### Net spin moment per atom and density of states near the Fermi level for crystals of two elements

For 12 crystals of two elements we ran PW91 calculations in GPAW. The table shows the resulting net spin moment per atom and density of states near the Fermi level. Structure relaxation was done beforehand, using LDA.

```json
[
  {"crystal": "MnSi", "structure": "P2_13", "net moment per atom (μB)": 0.440, "DOS within 0.2 eV of the Fermi level (states/eV per atom)": 0.67},
  {"crystal": "NiPt", "structure": "R-3m", "net moment per atom (μB)": 0.499, "DOS within 0.2 eV of the Fermi level (states/eV per atom)": 1.38},
  {"crystal": "NiPd", "structure": "R-3m", "net moment per atom (μB)": 0.524, "DOS within 0.2 eV of the Fermi level (states/eV per atom)": 1.48},
  {"crystal": "Fe4N", "structure": "Pm-3m", "net moment per atom (μB)": 1.424, "DOS within 0.2 eV of the Fermi level (states/eV per atom)": 1.03},
  {"crystal": "MnFe", "structure": "CsCl type", "net moment per atom (μB)": 1.468, "DOS within 0.2 eV of the Fermi level (states/eV per atom)": 1.02},
  {"crystal": "Fe4C", "structure": "Pm-3m", "net moment per atom (μB)": 1.516, "DOS within 0.2 eV of the Fermi level (states/eV per atom)": 1.11},
  {"crystal": "Fe4P", "structure": "Pm-3m", "net moment per atom (μB)": 1.548, "DOS within 0.2 eV of the Fermi level (states/eV per atom)": 1.23},
  {"crystal": "FePd", "structure": "CsCl type", "net moment per atom (μB)": 1.660, "DOS within 0.2 eV of the Fermi level (states/eV per atom)": 1.34},
  {"crystal": "FePt", "structure": "CsCl type", "net moment per atom (μB)": 1.665, "DOS within 0.2 eV of the Fermi level (states/eV per atom)": 1.25},
  {"crystal": "FeNi", "structure": "CsCl type", "net moment per atom (μB)": 1.680, "DOS within 0.2 eV of the Fermi level (states/eV per atom)": 1.49},
  {"crystal": "Fe4As", "structure": "Pm-3m", "net moment per atom (μB)": 1.917, "DOS within 0.2 eV of the Fermi level (states/eV per atom)": 1.10},
  {"crystal": "FeCo", "structure": "CsCl type", "net moment per atom (μB)": 2.191, "DOS within 0.2 eV of the Fermi level (states/eV per atom)": 0.77}
]
```

Among these crystals, FeCo has the largest net spin moment per atom (2.191 μB) and MnSi the smallest (0.440 μB). We do not see any clear link between density of states near the Fermi level and net spin moment per atom for these crystals.